GPAW was used with r2SCAN+D3(BJ) to calculate the minimum direct gaps of 7 crystals of space group P3m1. The table gives the results. The crystal structures were relaxed beforehand with PBEsol. Mean atomic mass depends only on the formula. It is not a result of the calculations.

```
crystal     mean atomic mass (u)  minimum direct gap (eV)
Zn2Hg2SeS3                  88.4                      0.3
AlGaIn2As4                  78.3                      0.4
Cd2HgSeS2                   94.8                      0.6
AlGaInN3                    42.3                      0.8
AlGa2As3                    65.2                      1.2
MgZnO2                      30.4                      2.3
MgBeCdS3                    40.3                      2.7
```

In most pairs of crystals, the one with the higher mean atomic mass has the smaller minimum direct gap. Cd2HgSeS2 is an exception. Its mean atomic mass is higher than that of Zn2Hg2SeS3, 94.8 u against 88.4 u. Yet its minimum direct gap is larger, 0.6 eV against 0.3 eV.

Not every crystal here is known to be makeable. Some exist only on paper. Calculations like these cannot settle that.